# Mean nearest-neighbour distance and density of crystals that contain aluminium

The following table gives the mean nearest-neighbour distance and density of 18 crystals that contain aluminium, as calculated with MACE-MPA-0+D3(BJ) in MACE 0.3.16. Unlike the other columns, the mean atomic mass was derived from the formula of each crystal rather than calculated.

```
crystal         structure  mean nearest-neighbour distance (Å)  mean atomic mass (u)  density (g/cm³)
AlIn3N4              P3m1                                 2.06                    53            6.153
Al6GaInAs8             P1                                 2.46                    59            4.195
Li2LaAlO4            C2/m                                 1.92                    30            4.102
Al2SbAs              P3m1                                 2.50                    63            4.075
Al4TeSe2S              P3                                 2.43                    53            3.504
CaTiAl2O6             R32                                 1.89                    24            4.089
AlAsO4                I-4                                 1.72                    28            2.759
Al5Sb2As3             R3m                                 2.49                    60            4.027
Al2GaAsP2            P3m1                                 2.37                    43            3.437
AlGaInSb3              Cm                                 2.67                    96            5.207
K2NaAlF6            Fm-3m                                 2.08                    24            2.962
Al2CO               P-6m2                                 2.00                    20            3.158
BaTiAl2O6             R32                                 1.93                    34            5.089
Y3AlIn4N8            C222                                 2.24                    54            6.983
Al2Ga3P5              R3m                                 2.36                    42            3.436
AlGa2In5Te3Se5         Pm                                 2.62                    95            5.253
ScHf2AlO7              C2                                 1.90                    49            6.554
Al3InO4              Amm2                                 1.96                    32            3.873
```

The mean nearest-neighbour distance was largest for AlGaInSb3, at 2.67 Å, and smallest for AlAsO4, at 1.72 Å. A tendency was apparent for the mean atomic mass to be higher in crystals whose mean nearest-neighbour distance was larger. A comparison of K2NaAlF6 and ScHf2AlO7 gave a contrary result: K2NaAlF6 had a larger mean nearest-neighbour distance (2.08 Å, against 1.90 Å for ScHf2AlO7), but its mean atomic mass was lower (24 u, against 49 u).